I ran PW91 calculations in Quantum ESPRESSO for 6 crystals that contain aluminium. The table gives their effective hole mass and effective electron mass. Before these calculations, the structures were relaxed with PBE. Unlike the other columns, the mean atomic mass is fixed by the formula.

```
crystal	hole mass (mₑ)	mean atomic mass (u)	electron mass (mₑ)
Al4BiSb3 (P-4m2)	0.1	85.27	0.05
Al2SbAs (R3m)	0.2	62.66	0.08
Al2In2SbAsP2 (Pmm2)	0.1	67.78	0.07
LaScAl2O6 (P-3m1)	1.8	33.38	0.42
AlAgSeS (Cc)	0.5	61.47	0.17
Lu2AlGaIn2N6 (Pm)	0.7	63.36	0.16
```

Crystals with a larger effective electron mass mostly have a larger effective hole mass as well. It is a tendency, not a strict rule. AlAgSeS and Lu2AlGaIn2N6 go against this. AlAgSeS has the larger effective electron mass, 0.17 mₑ against 0.16 mₑ. Yet its effective hole mass is smaller, 0.5 mₑ against 0.7 mₑ. Split the table by whether the crystals contain antimony. The 3 that do average 0.1 mₑ in effective hole mass, the others 1.0 mₑ.